# Mean nearest-neighbour distance, elastic constant C12 and formation energy for a set of crystals that contain arsenic

We report the mean nearest-neighbour distance, elastic constant C12 and formation energy of 12 crystals that contain arsenic, calculated at the PBE+D3(BJ) level with GPAW.

\begin{tabular}{lrrrr}
\hline
crystal & structure & mean nearest-neighbour distance (Å) & C12 (GPa) & formation energy (eV/atom) \\
\hline
AsI3 & R-3 & 2.8355 & 8.52 & -0.5382 \\
ZrAsBr & P3m1 & 2.6821 & 19.76 & -1.0167 \\
HfAsI & P3m1 & 2.7395 & 19.97 & -0.8265 \\
TiAsCl & P3m1 & 2.5007 & 24.67 & -0.9241 \\
Al3SbAs2 & I-4m2 & 2.5031 & 27.26 & -0.2775 \\
SbAsTeSe2 & R3m & 2.7761 & 28.07 & -0.1177 \\
Al2GaAs2P & I-4m2 & 2.4171 & 31.21 & -0.4237 \\
RhAsI & P3m1 & 2.5561 & 48.50 & -0.2815 \\
Al3As2P & P3m1 & 2.4077 & 50.04 & -0.4626 \\
GaAs & zinc blende & 2.4689 & 50.54 & -0.3053 \\
AlAs & zinc blende & 2.4564 & 55.26 & -0.4134 \\
PtAs2 & Pa-3 & 2.4524 & 67.85 & -0.5122 \\
\hline
\end{tabular}

The elastic constant C12 ranges from 8.52 GPa for AsI3 to 67.85 GPa for PtAs2. As a general tendency, the mean nearest-neighbour distance is smaller in crystals whose elastic constant C12 is higher. The trend does not hold for GaAs and Al2GaAs2P. Although GaAs has the higher elastic constant C12 (50.54 GPa versus 31.21 GPa), its mean nearest-neighbour distance of 2.4689 Å is larger than the 2.4171 Å of Al2GaAs2P.